## Crystals of space group Fmm2 that contain oxygen: lattice parameter c and lattice parameter b

All values in the following table come from r2SCAN calculations in the unnamed code and give the lattice parameter c and lattice parameter b of 6 crystals of space group Fmm2 that contain oxygen.

| crystal | c (Å) | b (Å) |
|---|---|---|
| Ca2Ti2SO5 | 9.2000 | 8.565 |
| Ca2Ti2S5O | 9.1800 | 9.733 |
| Ca2Ti2S3O3 | 7.9173 | 9.948 |
| Ca2Hf2S3O3 | 7.9197 | 10.214 |
| Ca2Zr2S3O3 | 7.9807 | 10.319 |
| Ba2CaTi4PbO12 | 11.3827 | 11.257 |

We could not find any clear connection between the lattice parameter c and the lattice parameter b in these crystals.